# Density, minimum optical phonon frequency, minimum direct gap and maximum zone-centre phonon frequency without LO shift for crystals of space group P3m1

Below are 7 crystals of space group P3m1 with their density, minimum optical phonon frequency, minimum direct gap and maximum zone-centre phonon frequency without LO shift. All values are calculated: LDA, run in CP2K 2026.2.

| crystal | density (g/cm³) | min. optical phonon at Γ (cm⁻¹) | minimum direct gap (eV) | max. phonon at Γ, no LO shift (cm⁻¹) |
|---|---|---|---|---|
| GaIn3Se4 | 5.57 | 15 | 0.245 | 265.7 |
| PTeI | 5.56 | 91 | 0.877 | 317.6 |
| SiSn | 4.74 | 43 | 0.529 | 358.8 |
| TiAsCl | 4.49 | 154 | 0.833 | 328.6 |
| AlBSbP | 4.19 | 91 | 1.332 | 669.8 |
| Al2SbP | 3.58 | 69 | 0.332 | 417.4 |
| ScAlN2 | 3.48 | 218 | 3.259 | 667.3 |

- The density is highest for GaIn3Se4, with 5.57 g/cm³, and lowest for ScAlN2, with 3.48 g/cm³.
- Where the maximum zone-centre phonon frequency without LO shift is higher, the density is mostly lower.
- One exception: SiSn has a higher maximum zone-centre phonon frequency without LO shift than TiAsCl, 358.8 cm⁻¹ against 328.6 cm⁻¹, but its density is higher, 4.74 g/cm³ against 4.49 g/cm³.
- Crystals that contain aluminium (3 of them) show a mean density of 3.75 g/cm³. The others show 5.09 g/cm³.

Volumes from LDA tend to be a little too small. The densities are therefore slightly too high.